Using VASP 6.6.1, the defect formation energy and outward shift of the neighbours of the 15 point defects in crystals that contain germanium collected in this table were computed with rev-vdW-DF2.

```
crystal      crystal structure                                                       defect  defect formation energy (eV)  mean outward shift of neighbours (Å)
Zn3GeO4                    R3m                   Zn vacancy (3-fold site), cell of 31 atoms                          0.77                                  0.06
GeBiSbTe4                  R3m                          Te-on-Ge antisite, cell of 28 atoms                          0.95                                  0.34
GeSb2Te2Se2                R3m  Ge-on-Sb antisite (next to 3 Sb and 3 Te), cell of 28 atoms                          0.12                                 −0.11
ScGe2SbTe5                P3m1                                 Sb vacancy, cell of 35 atoms                          1.25                                 −0.10
GeSe2                CdI2 type                                 Se vacancy, cell of 26 atoms                          0.31                                  0.25
Sc2Ge2Te5                P-3m1                          Ge-on-Sc antisite, cell of 36 atoms                          2.80                                  0.03
Ge2SbAsTe5                P3m1            As-on-Ge antisite (site 2 of 2), cell of 36 atoms                          0.67                                 −0.02
CrGeTe3                    R-3                                 Cr vacancy, cell of 29 atoms                          1.78                                  0.08
GeSb2Se4                     –            Se vacancy (site 3 of 4), sheet, cell of 27 atoms                          1.67                                 −0.15
Ge2SnTe2Se                P3m1           Te-on-Ge antisite (next to 6 Te), cell of 24 atoms                          1.43                                  0.12
GeBi4Te7                 P-3m1                   Bi vacancy (site 2 of 2), cell of 35 atoms                          2.63                                 −0.11
Ge2TeS                     R3m            Te-on-Ge antisite (6-fold site), cell of 28 atoms                          1.51                                  0.18
Sc2MnGeTe5                P3m1                                 Mn vacancy, cell of 35 atoms                         −0.25                                  0.00
GeSb2S4                    R3m                    S vacancy (site 1 of 4), cell of 27 atoms                          1.83                                  0.10
GeBiSb3Te7                P3m1            Sb-on-Te antisite (site 7 of 7), cell of 36 atoms                          0.58                                 −0.11
```

With 0.34 Å, the Te-on-Ge antisite in GeBiSbTe4 shows the largest outward shift of the neighbours in the table, while the smallest outward shift of the neighbours, −0.15 Å, belongs to the Se vacancy in GeSb2Se4. Here the outward shift of the neighbours and the defect formation energy appear to be largely unrelated.